### Computed volume per atom and density of selected crystals that contain indium

Below are the volume per atom and density of 7 crystals that contain indium. They were calculated, not measured. The method was optB88-vdW, and the program was CP2K 2026.2. The mean atomic mass is not a result of the calculations. It follows from the formula.

```
crystal      structure  volume per atom (Å³)  mean atomic mass (u)  density (g/cm³)
InGaZnO4           R3m                 12.21                 44.85             6.10
ScInN2            P3m1                 15.30                 46.95             5.10
AlGaIn2As4          Pm                 26.78                 78.25             4.85
InAgAsCl    I2_12_12_1                 28.61                 83.27             4.83
GaInAsP           P3m1                 25.47                 72.61             4.73
In4P3Cl3           P-1                 25.76                 65.86             4.24
Ca2In             Pnma                 31.46                 64.99             3.43
```

The density and the volume per atom tend to move in opposite directions. This holds for most entries. Compare AlGaIn2As4 with GaInAsP. AlGaIn2As4 has the higher density of the two, 4.85 g/cm³ against 4.73 g/cm³. Its volume per atom is still larger, 26.78 Å³ against 25.47 Å³. This pair is an exception.